Computed degrees of spin polarisation near the Fermi level for a set of crystals of space group P3m1

Listed below are 13 crystals of space group P3m1 with their degrees of spin polarisation near the Fermi level, as obtained from r2SCAN+rVV10 calculations in VASP. The geometries are those obtained from an earlier relaxation with PBE+D3(BJ). The mean atomic mass is not a calculated result but follows directly from the chemical formula.

| crystal | degree of spin polarisation (%) | mean atomic mass (u) |
|---|---|---|
| HfVSe3S | 78 | 83.1 |
| VSnSe4 | 72 | 80.9 |
| ReWSe3S | 70 | 106.5 |
| Re2Te3Se | 66 | 139.0 |
| VAsBr | 66 | 68.6 |
| FeSbS4 | 64 | 51.0 |
| VWSeS3 | 61 | 68.3 |
| TiWTeS3 | 51 | 75.9 |
| VMoSe2S2 | 48 | 61.5 |
| VSbSe4 | 44 | 81.4 |
| VMoTe3S | 43 | 93.6 |
| TaReSeS3 | 35 | 90.4 |
| PtReSeS3 | 16 | 92.7 |

From these values, no systematic dependence of the mean atomic mass on the degree of spin polarisation near the Fermi level can be identified.